## Fermi velocities for a set of crystals of two elements

The table lists Fermi velocities for 13 crystals of two elements, calculated with r2SCAN+rVV10 in VASP. Prior to these calculations, all structures had been relaxed with PBE+D3(BJ). Mean atomic mass is given for reference and is fixed by the formula of each crystal.

\begin{tabular}{lrrr}
\hline
crystal & structure & mean atomic mass (u) & mean Fermi velocity (×10⁵ m/s) \\
\hline
WP2 & I4/mmm & 82 & 7.118 \\
TaTe2 & R-3m & 145 & 5.350 \\
ZrBr & R-3m & 86 & 1.864 \\
CdTe & NiAs type & 120 & 4.619 \\
TaS2 & R3m & 82 & 2.873 \\
AuSe & rock salt & 138 & 11.047 \\
GaSe & NiAs type & 74 & 9.262 \\
CuSe & Pmmn & 71 & 5.266 \\
TaSe2 & CdI2 type & 113 & 5.863 \\
InS & NiAs type & 73 & 7.587 \\
TiTe2 & CdI2 type & 101 & 4.736 \\
RhTe2 & CdI2 type & 119 & 6.975 \\
TaSe2 & R3m & 113 & 2.836 \\
\hline
\end{tabular}

Of all entries, AuSe shows the highest Fermi velocity (11.047 ×10⁵ m/s) and ZrBr the lowest (1.864 ×10⁵ m/s). Within this set, mean atomic mass does not follow Fermi velocity in any clear way.